For 7 crystals of space group Amm2, the table gives the longitudinal speed of sound, Poisson's ratio and electronic permittivity as calculated with PBEsol in VASP.

| crystal | longitudinal speed of sound (km/s) | Poisson's ratio | electronic relative permittivity |
|---|---|---|---|
| MgTa2O6 | 4.00 | 0.370 | 2.923 |
| ZrSi3C4 | 8.69 | 0.306 | 10.898 |
| Y3BiSeSO4 | 4.46 | 0.358 | 7.077 |
| TiSi3C4 | 10.20 | 0.264 | 10.383 |
| HfGeO4 | 3.14 | 0.226 | 2.405 |
| HfSi3C4 | 7.52 | 0.296 | 9.923 |
| ScNbPb2O6 | 4.72 | 0.304 | 6.303 |

A higher longitudinal speed of sound is, for the most part, accompanied by a higher electronic permittivity. TiSi3C4 and ZrSi3C4 go against this tendency: TiSi3C4 has the higher longitudinal speed of sound of the two (10.20 km/s against 8.69 km/s), yet its electronic permittivity, 10.383, is lower than that of ZrSi3C4, 10.898.